Volume per atom and density of crystals that contain aluminium

Calculated volume per atom and density of 9 crystals that contain aluminium (MACE-MPA-0, MACE).

| crystal | structure | volume per atom (Å³) | density (g/cm³) |
|---|---|---|---|
| Mg2Al2GaInO8 | Pm | 10.99 | 4.5 |
| TiAlCuRh | F-43m | 14.14 | 7.1 |
| Ba2AlRuO6 | Fm-3m | 12.72 | 6.5 |
| AlGaInAs3 | Cm | 25.53 | 4.7 |
| Al2FeRuO6 | R3 | 9.82 | 5.2 |
| Ba3AlO5 | I4/mcm | 17.70 | 5.4 |
| TaNb2AlCo8 | R3m | 12.50 | 9.6 |
| ScZrAl | P3m1 | 20.71 | 4.4 |
| AlGa2In3N6 | P31m | 13.59 | 6.1 |

Volume per atom and density show no clear relation in this table. The relation used is density = mean atomic mass / volume per atom. In u and Å³, a factor of 1.6605 converts the result to g/cm³. Although Ba2AlRuO6 and TaNb2AlCo8 have almost equal volume per atom (12.72 Å³, 12.50 Å³), the density is 6.5 g/cm³ for Ba2AlRuO6 and 9.6 g/cm³ for TaNb2AlCo8. Of all entries, TaNb2AlCo8 has the highest density and ScZrAl the lowest density, at 9.6 g/cm³ and 4.4 g/cm³.